SIESTA was used to calculate density of states near the Fermi level and formation energy at the RPBE level for 8 crystals that contain nickel, and the table reports the values obtained.

| crystal | DOS within 0.2 eV of the Fermi level (states/eV per atom) | formation energy (eV/atom) |
|---|---|---|
| NiPtRu2 (P4/mmm) | 1.80 | 0.121 |
| NiSi (rock salt) | 0.62 | 0.098 |
| NiSi (P6_3/mmc) | 0.56 | 0.075 |
| VCo2Ni2Si3 (Pm) | 0.53 | -0.351 |
| ZrNiGe2 (Pmn2_1) | 0.45 | -0.377 |
| NiSi (P2_13) | 0.36 | -0.357 |
| NiSi (Pmmn) | 0.30 | -0.400 |
| NiPtSi (Pm) | 0.26 | -0.578 |

Crystals with a higher formation energy mostly have a higher density of states near the Fermi level as well. The tendency does not hold for NiSi (P2_13) compared with ZrNiGe2. Although the formation energy of NiSi (P2_13) is higher (-0.357 eV/atom against -0.377 eV/atom), its density of states near the Fermi level, 0.36 states/eV per atom, is lower than the 0.45 states/eV per atom of ZrNiGe2. The largest value of density of states near the Fermi level is found for NiPtRu2, the smallest for NiPtSi. The two values are 1.80 states/eV per atom and 0.26 states/eV per atom.